Mean nearest-neighbour distance, minimum direct gap and electron affinity of films that contain aluminium

Listed below are the mean nearest-neighbour distance, minimum direct gap and electron affinity of 7 films that contain aluminium. The values were calculated with GPAW at the PBEsol level.

```
crystal           crystal structure    film  mean nearest-neighbour distance (Å)  minimum direct gap (eV)  electron affinity (eV)
AlF3(10-10)                    R-3c   7.1 Å                                1.726                    6.056                     3.7
Al2InP3(100)                  I-4m2   4.0 Å                                2.332                    1.978                     3.8
AlAs(11-20)                wurtzite  16.0 Å                                2.443                    1.580                     3.9
Al2BiAs(11-20)                 P3m1   8.5 Å                                2.516                    1.088                     3.8
AlInSe3(11-20)                  R3c   6.6 Å                                2.470                    0.740                     4.9
AlGa2Sb3(100)                  Imm2   8.7 Å                                2.643                    0.721                     4.1
AlGaInAs3(11-20)               P3m1   6.2 Å                                2.481                    0.579                     4.8
```

The upper end of the electron affinity range is occupied by AlInSe3(11-20) (4.9 eV) and the lower end by AlF3(10-10) (3.7 eV). A larger minimum direct gap is generally accompanied by a smaller electron affinity, although the trend is not strict. This tendency is not followed by AlAs(11-20) and Al2BiAs(11-20). Although the minimum direct gap of AlAs(11-20) is larger (1.580 eV against 1.088 eV), its electron affinity of 3.9 eV is larger than the 3.8 eV of Al2BiAs(11-20). When the crystals are divided according to whether they contain indium, mean electron affinities of 4.5 eV (for the 3 that do) and 3.9 eV (for the others) are obtained.